**Computed minimum direct gaps for crystals that contain silicon**

The table covers 13 crystals that contain silicon. Their minimum direct gaps were obtained from calculations with PBEsol+D3(BJ) in GPAW. Before these calculations, all structures were relaxed with r2SCAN. Mean atomic masses are taken from the chemical formula, not calculated.

\begin{tabular}{lrr}
\hline
crystal & minimum direct gap (eV) & mean atomic mass (u) \\
\hline
CaZnSi2O6 (C2/c) & 4.3 & 25.8 \\
Si3GeO8 (P-4m2) & 4.9 & 23.7 \\
SnSiO4 (P-42\_1m) & 2.1 & 35.1 \\
Si3GeO8 (C2) & 4.9 & 23.7 \\
CdCu2SiTe4 (I-42m) & 0.3 & 97.2 \\
CdCu2SiSe4 (I-42m) & 0.3 & 72.9 \\
SnSiO4 (Pmma) & 2.3 & 35.1 \\
SiGe5N8 (Pm) & 2.5 & 35.9 \\
ZnCdSiGeO6 (R3) & 2.7 & 37.4 \\
Cu2SiSe3 (Cc) & 0.3 & 65.3 \\
CaCdSi2O6 (C2/c) & 3.8 & 30.5 \\
SiGeO4 (P2\_1/c) & 3.1 & 27.5 \\
SiGeO4 (P-6m2) & 4.2 & 27.5 \\
\hline
\end{tabular}

Where the minimum direct gap is larger, the mean atomic mass is usually lower. Compare ZnCdSiGeO6 and SnSiO4 (P-42_1m): minimum direct gap 2.7 eV and 2.1 eV, mean atomic mass 37.4 u and 35.1 u. Despite the larger minimum direct gap, ZnCdSiGeO6 has the higher mean atomic mass. The 3 crystals that contain copper have a mean minimum direct gap of 0.3 eV. For the others, the mean is 3.5 eV.